# Crystals of space group R3m: elastic constant C11 and Young's modulus

These are calculated values, not measured ones: elastic constant C11 and Young's modulus for 11 crystals of space group R3m, computed with SevenNet-0 using SevenNet.

\begin{tabular}{lrr}
\hline
crystal & C11 (GPa) & Young's modulus (GPa) \\
\hline
YAgTeO & 47 & 20.30 \\
In4Sb2AsP & 55 & 33.59 \\
Mg2SeS & 78 & 48.06 \\
Mg2Zn3Se2S3 & 92 & 62.48 \\
Ti2FeCoSb2 & 178 & 108.44 \\
Ga6BiPO14 & 179 & 108.52 \\
ZrHfSeC & 235 & 185.03 \\
ZrMoCN & 276 & 134.81 \\
TiMoC & 298 & 212.47 \\
HfTaC & 318 & 160.32 \\
HfTa2Nb2C5 & 457 & 349.86 \\
\hline
\end{tabular}

There is a tendency for the Young's modulus to be higher where the elastic constant C11 is higher. ZrMoCN and ZrHfSeC go against this: the elastic constant C11 of ZrMoCN is higher (276 GPa against 235 GPa), yet its Young's modulus is lower (134.81 GPa against 185.03 GPa).